## Computed density of states near the Fermi level and maximum shift of a host atom of hafnium vacancies

The table below lists density of states near the Fermi level and maximum shift of a host atom for 8 hafnium vacancies. These are calculated values, obtained with PBEsol using VASP 6.6.1.

| crystal | crystal structure | defect | DOS within 0.4 eV of the Fermi level (states/eV per atom) | max. shift of a host atom (Å) |
|---|---|---|---|---|
| Hf2Mo2C3 | R3m | Hf vacancy (3-fold site), cell of 27 atoms | 0.47 | 0.132 |
| HfTa2NbC4 | I4/mmm | Hf vacancy, cell of 31 atoms | 0.27 | 0.086 |
| Hf2NbC3 | I4/mmm | Hf vacancy, cell of 29 atoms | 0.26 | 0.117 |
| Hf5CN4 | R-3m | Hf vacancy (site 2 of 3), cell of 29 atoms | 0.24 | 0.072 |
| Zr2Hf2CN3 | R-3m | Hf vacancy, cell of 31 atoms | 0.23 | 0.111 |
| Hf2TiCN2 | P3m1 | Hf vacancy (next to 6 N), cell of 23 atoms | 0.19 | 0.104 |
| Zr2HfCN2 | P3m1 | Hf vacancy, cell of 23 atoms | 0.19 | 0.137 |
| Hf4C3N | Pm-3m | Hf vacancy (next to 4 C and 2 N), cell of 31 atoms | 0.18 | 0.119 |

At the top end of the maximum shift of a host atom column sits the Hf vacancy in Zr2HfCN2 with 0.137 Å. At the bottom end sits the Hf vacancy in Hf5CN4 with 0.072 Å. Comparing the maximum shift of a host atom with the density of states near the Fermi level across the table, no obvious trend shows up.